Maximum shift of a host atom and defect formation energy across a set of hydrogen interstitials

For 12 hydrogen interstitials, we calculated the maximum shift of a host atom and defect formation energy with PBEsol in GPAW, and the results are listed in the table.

| crystal | crystal structure | defect | max. shift of a host atom (Å) | defect formation energy (eV) |
|---|---|---|---|---|
| Si5GeC2 | Amm2 | H interstitial, cell of 33 atoms | 1.26 | 0.8 |
| Ge5C | P3m1 | H interstitial, cell of 25 atoms | 0.84 | −0.5 |
| ZnS | P4_2/mnm | H interstitial, cell of 33 atoms | 0.73 | 2.0 |
| Sr2Si | Pnma | H interstitial, cell of 25 atoms | 0.38 | 0.3 |
| Si3N4 | P6_3/m | H interstitial, cell of 29 atoms | 0.25 | 3.5 |
| Na3AuS2 | R-3c | H interstitial, cell of 25 atoms | 0.18 | 1.5 |
| CaSi2 | R-3m | H interstitial, cell of 25 atoms | 0.17 | 0.2 |
| LiCl | rock salt | H interstitial, cell of 33 atoms | 0.15 | 2.7 |
| Al4Cu | I4/mmm | H interstitial, cell of 26 atoms | 0.13 | 0.6 |
| Al | hcp | H interstitial, cell of 37 atoms | 0.05 | 0.6 |
| SiO2 | P4_12_12 | H interstitial, cell of 25 atoms | 0.05 | 2.4 |
| Ti | fcc | H interstitial, cell of 28 atoms | 0.03 | −0.8 |

The maximum shift of a host atom runs from 0.03 Å for the H interstitial in Ti up to 1.26 Å for the H interstitial in Si5GeC2. If you look for a link between maximum shift of a host atom and defect formation energy in these data, you will not find a clear one. The defects are neutral, and their energies are for atoms exchanged with the pure elements.